## Crystals of space group Pm-3m that contain nitrogen: lattice parameter a and density

With CHGNet 0.3.0 in the chgnet package, we calculate the lattice parameter a and density of 13 crystals of space group Pm-3m that contain nitrogen and list them below. We obtain the mean atomic mass from the formula alone, not from the calculations.

| crystal | a (Å) | density (g/cm³) | mean atomic mass (u) |
|---|---|---|---|
| GaAl3N4 | 4.13 | 4.88 | 25.8 |
| Ga3AlN4 | 4.24 | 6.37 | 36.5 |
| Fe3NiN | 3.75 | 7.56 | 48.0 |
| Sc3InN | 4.47 | 4.89 | 52.7 |
| Fe3RhN | 3.83 | 8.41 | 56.9 |
| Fe3PdN | 3.85 | 8.38 | 57.6 |
| Cr3SnN | 5.56 | 7.90 | 57.7 |
| Hf3TiN4 | 4.48 | 11.83 | 79.9 |
| Hf4C3N | 4.62 | 12.87 | 95.5 |
| Hf4CN3 | 4.56 | 13.42 | 96.0 |
| Sr3BiN | 5.25 | 5.57 | 97.2 |
| La3InN | 5.15 | 6.62 | 109.1 |
| Lu3InN | 4.69 | 10.54 | 130.7 |

- Cr3SnN has the largest lattice parameter a in the table, 5.56 Å, and Fe3NiN has the smallest lattice parameter a, 3.75 Å.
- The lattice parameter a and the mean atomic mass mostly go up together in this table.
- Ga3AlN4 and Fe3RhN break the tendency. The lattice parameter a is larger for Ga3AlN4 (4.24 Å, against 3.83 Å), while the mean atomic mass is lower for Ga3AlN4 (36.5 u, against 56.9 u).
- The 3 crystals that contain iron have a mean lattice parameter a of 3.81 Å, while the others average 4.71 Å.